The table lists formation energy, mean nearest-neighbour distance and density for 10 crystals that contain copper. All values were calculated with PBEsol in GPAW.

```
crystal	structure	formation energy (eV/atom)	mean nearest-neighbour distance (Å)	density (g/cm³)
InCuAgAu	P4/mmm	-0.07	2.7494	12.160
CuAu3Sn4	P2/m	-0.18	2.7303	10.880
CuAgPdSn	P2_1	-0.20	2.7123	10.362
CdCu	P4mm	0.03	2.6371	9.439
In3CuAu2Sn6	P3m1	-0.05	2.8213	8.581
In2CuBiSe2	I-4m2	-0.19	2.5832	6.478
Ga2CuAuSe4	I-4	-0.38	2.4316	6.451
Al3Cu4	C2/m	-0.16	2.5345	6.174
TlCuSn2P4	I-4	-0.03	2.3792	5.572
CuScO2	P6_3/mmc	-2.41	1.8980	4.635
```

The density ranges from 4.635 g/cm³ for CuScO2 to 12.160 g/cm³ for InCuAgAu. Compare mean nearest-neighbour distance and density. In most cases, the crystal with the larger mean nearest-neighbour distance also has the higher density. Compare In3CuAu2Sn6 with CuAu3Sn4. In3CuAu2Sn6 has the larger mean nearest-neighbour distance: 2.8213 Å against 2.7303 Å. Its density is lower, though: 8.581 g/cm³ against 10.880 g/cm³.